### Table of net spin moments per atom for crystals that contain cobalt

Calculated values only: net spin moments per atom of 13 crystals that contain cobalt, obtained with VASP at the OFR2 level. The crystal structures were relaxed beforehand with PBEsol. Unlike the other columns, the mean atomic mass needs no calculation, only the formula. Calculations of this kind do not show whether all of these crystals can be made. Some exist only on paper.

```
crystal,mean atomic mass (u),net moment per atom (μB)
CoNi (WC type),58.81,1.179
Cr2CoSe4 (C2/m),68.40,1.001
CoNiPd4 (P4/nmm),90.55,0.704
Co3N2 (I4/mmm),40.96,0.176
CoCu8 (I4/mmm),63.03,0.175
Co3Ni2IrRu2 (Pmmm),86.07,0.775
CoRh (Amm2),80.92,1.116
Co2NiPt (P4/mmm),92.91,1.160
CoNi8 (I4/mmm),58.72,0.773
CrFeCoGe (F-43m),59.85,0.751
CoNiPt4 (P4/nmm),149.66,0.692
Al8CoNiPt2Ru4 (I4/mmm),70.50,0.039
CoNiPd2Pt2 (P4mm),120.10,0.701
```

No clear relation between net spin moment per atom and mean atomic mass shows up in this table. Of all entries, CoNi has the largest net spin moment per atom (1.179 μB) and Al8CoNiPt2Ru4 the smallest (0.039 μB). For CoNiPd4 the net spin moment per atom is 0.704 μB and for CoNiPt4 it is 0.692 μB, nearly equal. The mean atomic mass, however, is 90.55 u for CoNiPd4 and 149.66 u for CoNiPt4.